### Sheets that contain silicon and their layer spacing, mean nearest-neighbour distance, energy above the bulk and minimum direct gap

Each row of the table is one of 6 sheets that contain silicon. The columns give the layer spacing, mean nearest-neighbour distance, energy above the bulk and minimum direct gap. These are results of rev-vdW-DF2 calculations in VASP 6.6.1.

```
crystal        form  layer spacing (Å)  mean nearest-neighbour distance (Å)  energy above the bulk (J/m²)  minimum direct gap (eV)
Si3C5      2 layers               5.92                                 1.59                         0.454                      0.7
ScSiTe3    2 layers               7.09                                 2.57                         0.302                      0.9
SiP        2 layers               6.78                                 2.28                         0.330                      1.6
SiC        4 layers               3.33                                 1.79                         0.474                      1.7
MgSi2GeO6  2 layers               6.13                                 1.82                         0.402                      2.2
GeSiO3     2 layers               6.64                                 1.83                         0.220                      3.8
```

The mean nearest-neighbour distance ranges from 1.59 Å for Si3C5 to 2.57 Å for ScSiTe3. Crystals with a larger layer spacing mostly have a larger mean nearest-neighbour distance as well. Not every pair follows the trend. For Si3C5, the layer spacing is 5.92 Å and the mean nearest-neighbour distance is 1.59 Å. For SiC, they are 3.33 Å and 1.79 Å. So Si3C5 has the larger layer spacing but the smaller mean nearest-neighbour distance.